**Table of density and Debye temperature for crystals that contain lead**

This table covers 10 crystals that contain lead. Their density and Debye temperature were calculated with SevenNet-l3i5 using SevenNet.

```
crystal            structure  density (g/cm³)  elastic Debye temperature (K)
CdPb2Te3               P-3m1             7.60                            146
CdPbSeS                  R3m             7.06                            185
Sn3PbSeS3               Immm             5.87                            220
MgSnPb4S6               P2/m             6.39                            225
Cr2CoPb              Heusler            10.07                            234
Ba3Nb2PbO9             P-3m1             6.29                            318
BaPbO3      cubic perovskite             7.88                            359
Sr2SnPbO6             P4/mmm             6.67                            380
SrHf2PbO6              Fm-3m             8.69                            438
CaSn2PbO6              Fm-3m             7.01                            471
```

Of the crystals listed, CaSn2PbO6 has the highest Debye temperature, 471 K, and CdPb2Te3 the lowest, 146 K. Sorting the table by density does not bring the Debye temperatures into any clear order. CdPbSeS and CaSn2PbO6 have nearly the same density, 7.06 g/cm³ and 7.01 g/cm³, but clearly different Debye temperatures, 185 K and 471 K. A mean Debye temperature of 393 K holds for the 5 crystals that contain oxygen. For the remaining crystals it is 202 K.